Calculated maximum atomic spin moment and density of states near the Fermi level of point defects in crystals that contain tungsten

Calculated values of maximum atomic spin moment and density of states near the Fermi level are reported here for 10 point defects in crystals that contain tungsten. All calculations used PBE+D3(BJ) as implemented in GPAW 26.7.0.

```json
[
  {"crystal": "VW3S8", "crystal structure": "P-6m2", "defect": "11.1% Bi", "max. spin moment of an atom (μB)": 0.7, "DOS within 0.4 eV of the Fermi level (states/eV per atom)": 0.2},
  {"crystal": "ZrWS4", "crystal structure": "P-6m2", "defect": "V-doped, cell of 24 atoms", "max. spin moment of an atom (μB)": 0.8, "DOS within 0.4 eV of the Fermi level (states/eV per atom)": 0.2},
  {"crystal": "VWO4", "crystal structure": "P-6m2", "defect": "F-doped, cell of 24 atoms", "max. spin moment of an atom (μB)": 0.4, "DOS within 0.4 eV of the Fermi level (states/eV per atom)": 0.3},
  {"crystal": "VW3Se4S4", "crystal structure": "P-6m2", "defect": "25% I", "max. spin moment of an atom (μB)": 0.6, "DOS within 0.4 eV of the Fermi level (states/eV per atom)": 0.3},
  {"crystal": "VWS4", "crystal structure": "P-6m2", "defect": "I-doped, cell of 24 atoms", "max. spin moment of an atom (μB)": 0.3, "DOS within 0.4 eV of the Fermi level (states/eV per atom)": 0.3},
  {"crystal": "VWTe2S2", "crystal structure": "P-6m2", "defect": "Se-doped, cell of 24 atoms", "max. spin moment of an atom (μB)": 0.7, "DOS within 0.4 eV of the Fermi level (states/eV per atom)": 0.4},
  {"crystal": "VWMo2Se8", "crystal structure": "P-6m2", "defect": "Mo vacancy, cell of 35 atoms", "max. spin moment of an atom (μB)": 0.8, "DOS within 0.4 eV of the Fermi level (states/eV per atom)": 0.4},
  {"crystal": "TiWTe2S2", "crystal structure": "P-6m2", "defect": "Sb-doped, cell of 24 atoms", "max. spin moment of an atom (μB)": 0.1, "DOS within 0.4 eV of the Fermi level (states/eV per atom)": 0.5},
  {"crystal": "V2W2TeS7", "crystal structure": "P3m1", "defect": "4.76% P", "max. spin moment of an atom (μB)": 0.7, "DOS within 0.4 eV of the Fermi level (states/eV per atom)": 0.5},
  {"crystal": "TaWS4", "crystal structure": "P-6m2", "defect": "Fe-doped, cell of 24 atoms", "max. spin moment of an atom (μB)": 1.4, "DOS within 0.4 eV of the Fermi level (states/eV per atom)": 0.5}
]
```

Within this set, maximum atomic spin moment does not follow density of states near the Fermi level in any clear way. The largest maximum atomic spin moment in the table belongs to Fe-doped TaWS4 (1.4 μB), the smallest to Sb-doped TiWTe2S2 (0.1 μB).